# Exercise: density of states near the Fermi level, change in volume per atom and distance to the site's neighbours of point defects in crystals that contain silver

The density of states near the Fermi level, change in volume per atom and distance to the site's neighbours of 6 point defects in crystals that contain silver are given below. These values come from calculations with PBE in SIESTA 5.4.2.

| crystal | crystal structure | defect | DOS within 0.4 eV of the Fermi level (states/eV per atom) | change in volume (%) | mean distance to neighbours (Å) |
|---|---|---|---|---|---|
| Ag2F | CdI2 type | 25% Na | 0.122 | 3.04 | 2.1674 |
| SrAg5 | P6/mmm | 16.7% K | 0.357 | 0.19 | 3.6008 |
| Cu3Ag3Sn2 | Pmm2 | 16.7% Au | 0.273 | 0.14 | 2.9411 |
| Ag3Sn | Pmmn | 12.5% In | 0.277 | −0.34 | 3.0253 |
| LiAg | R-3m | Cu-doped, cell of 32 atoms | 0.328 | −0.59 | 2.7899 |
| Ag | fcc | 6.25% Li | 0.253 | −0.84 | 2.8986 |

There is a general trend between the distance to the site's neighbours and the density of states near the Fermi level. It is not strict, but a larger distance to the site's neighbours mostly means a higher density of states near the Fermi level. Cu3Ag3Sn2 with 16.7% Au and Cu-doped LiAg run against this tendency. Although Cu3Ag3Sn2 with 16.7% Au has the larger distance to the site's neighbours (2.9411 Å, compared with 2.7899 Å for Cu-doped LiAg), its density of states near the Fermi level of 0.273 states/eV per atom is lower than the 0.328 states/eV per atom of Cu-doped LiAg. The highest density of states near the Fermi level in the table belongs to SrAg5 with 16.7% K, at 0.357 states/eV per atom. The lowest belongs to Ag2F with 25% Na, at 0.122 states/eV per atom.